**Crystals of two elements: basal-plane Drude plasma energy, maximum atomic spin moment and volume per atom**

PBE calculations in VASP give the basal-plane Drude plasma energy, maximum atomic spin moment and volume per atom of the 9 crystals of two elements listed here. Mean atomic masses are taken from the formulas, not from the calculations.

| crystal | structure | basal-plane Drude plasma energy (eV) | mean atomic mass (u) | max. spin moment of an atom (μB) | volume per atom (Å³) |
|---|---|---|---|---|---|
| FePd | NiAs type | 6.2 | 81.1 | 2.93 | 13.9 |
| Fe3Pd | P-6m2 | 5.7 | 68.5 | 2.73 | 13.0 |
| VSe | NiAs type | 2.1 | 65.0 | 1.99 | 17.8 |
| Co2Pd | I4/mmm | 6.6 | 74.8 | 1.78 | 12.5 |
| CoAg | P-3m1 | 6.7 | 83.4 | 1.74 | 14.5 |
| CrB2 | P6/mmm | 5.1 | 24.5 | 1.16 | 7.7 |
| CoIr | P4/mmm | 7.8 | 125.6 | 0.94 | 12.6 |
| Ti2Ag | P6_3/mmc | 2.3 | 67.9 | 0.77 | 17.6 |
| NiRh | P4/nmm | 6.0 | 80.8 | 0.46 | 12.6 |

In most cases, the crystals with the higher basal-plane Drude plasma energy also have the higher mean atomic mass. Co2Pd and FePd run against this: Co2Pd has the higher basal-plane Drude plasma energy (6.6 eV against 6.2 eV), yet its mean atomic mass is lower (74.8 u against 81.1 u).

CoIr has the highest basal-plane Drude plasma energy, 7.8 eV, and VSe the lowest, 2.1 eV. The mean basal-plane Drude plasma energy is 7.0 eV among the 3 crystals that contain cobalt and 4.6 eV among the rest.